### Crystals of space group P-3m1: calculated density of states near the Fermi level and degree of spin polarisation near the Fermi level

We calculated the density of states near the Fermi level and degree of spin polarisation near the Fermi level of 8 crystals of space group P-3m1 with LDA, using SIESTA 5.4.2, and the results are collected in the table. For the structures themselves we relied on a previous relaxation with PBE.

```
crystal	DOS within 0.2 eV of the Fermi level (states/eV per atom)	degree of spin polarisation (%)
MnZnTe2	0.47	0.6
CoCu	0.64	45.5
Fe2Si	0.70	28.6
MnNi2O3	0.94	22.9
VCuS2	1.02	81.3
FeNi2O3	1.26	41.4
Co2Ru3	1.58	22.2
Cu2Ru3	1.59	0.5
```

Between the degree of spin polarisation near the Fermi level and the density of states near the Fermi level there is no clear relation in this table. The highest degree of spin polarisation near the Fermi level in the table belongs to VCuS2, at 81.3 %, and the lowest to Cu2Ru3, at 0.5 %.